Below are the volume per atom, maximum zone-centre phonon frequency without LO shift and bulk modulus of 7 elemental crystals. Every value was computed with PBEsol using the unnamed plane-wave code.

```
crystal       volume per atom (Å³)  max. phonon at Γ, no LO shift (cm⁻¹)  bulk modulus (GPa)
Sn (diamond)                 34.97                                   183                41.7
Ti (P6/mmm)                  16.47                                   224               120.0
Ru (hcp)                     13.32                                   265               348.3
Ge (diamond)                 22.86                                   286                67.2
Ge (I4/mmm)                  24.21                                   294                61.8
Fe (hcp)                      9.81                                   341               325.1
Si (diamond)                 20.05                                   508                93.8
```

The bulk modulus and the volume per atom run roughly against each other in this table, in that a higher bulk modulus usually comes with a smaller volume per atom. One exception is Ru against Fe: Ru has the higher bulk modulus (348.3 GPa against 325.1 GPa), yet its volume per atom is larger, at 13.32 Å³ compared with 9.81 Å³.